# Calculated values of densities of states near the Fermi level for crystals that contain tungsten

I computed the densities of states near the Fermi level of 17 crystals that contain tungsten at the LDA (VWN) level with FLEUR MaX-R8.1, and the table below summarizes the values. The crystal structures had been relaxed with rev-vdW-DF2 before these calculations. I derived the mean atomic mass from the chemical formula, not from the calculations.

| crystal | structure | DOS within 0.2 eV of the Fermi level (states/eV per atom) | mean atomic mass (u) |
|---|---|---|---|
| WGeO4 | P4/mmm | 0.524 | 53 |
| CrWP2Cl2 | P-6m2 | 0.825 | 61 |
| WSn2S6 | P-3m1 | 0.181 | 68 |
| TiWSe2S2 | P3m1 | 0.330 | 76 |
| ZrWSn2S4 | P-6m2 | 0.303 | 80 |
| CrWSb2Cl2 | P-6m2 | 0.884 | 92 |
| WAsF | P-6m2 | 0.912 | 93 |
| CuWSe4 | P2/m | 0.478 | 94 |
| ZrWSb2Cl2 | P-6m2 | 0.477 | 98 |
| WMoSb2Cl2 | P-6m2 | 0.890 | 99 |
| WSnSe4 | P2/m | 0.390 | 103 |
| NbWTeSe3 | P3m1 | 0.514 | 107 |
| ReWTe2S2 | P-6m2 | 0.329 | 115 |
| TaWTe2Se2 | P3m1 | 0.541 | 130 |
| TaWTe2Se2 | P-6m2 | 0.560 | 130 |
| NbWTe4 | P-6m2 | 0.579 | 131 |
| PtWTe4 | P2/m | 0.625 | 148 |

The lowest density of states near the Fermi level in this set is that of WSn2S6 (0.181 states/eV per atom), and the highest is that of WAsF (0.912 states/eV per atom). For these crystals, knowing the mean atomic mass says little about the density of states near the Fermi level. Averaged over the 4 crystals that contain sulfur, the density of states near the Fermi level is 0.286 states/eV per atom. For the remaining crystals, the mean is 0.631 states/eV per atom.